For 14 single layers, the table reports ionisation energy and band gap as obtained from calculations with LAK. These calculations were carried out in VASP 6.6.1. Before these calculations, all structures had been relaxed with PBE+D3(BJ).

```
crystal   ionisation energy (eV)  band gap (eV)
ZrHf2S6                     6.83          1.735
MoSe2                       5.45          1.714
TiCdCl6                     8.30          2.478
HfSeS                       6.12          1.267
GaSe                        6.19          2.873
BiSb3Te6                    4.97          0.996
Ge2CO2                      8.02          2.399
HfS2                        6.82          1.817
Sb2Te3                      4.79          0.931
CdI2                        6.59          3.031
HfSe2                       5.87          1.053
SnSe2                       6.33          1.325
MoS2                        6.17          1.947
InTe                        5.67          2.109
```

Of the crystals listed, CdI2 has the largest band gap, at 3.031 eV. The smallest band gap belongs to Sb2Te3, at 0.931 eV. Where the band gap is larger, the ionisation energy is usually higher as well. A counterexample is found in InTe and SnSe2. With 2.109 eV against 1.325 eV, InTe has the larger band gap. With 5.67 eV against 6.33 eV, its ionisation energy is still lower than that of SnSe2. Crystals that contain tellurium number 3 in this table. Their mean band gap is 1.345 eV, compared with 1.967 eV for the others.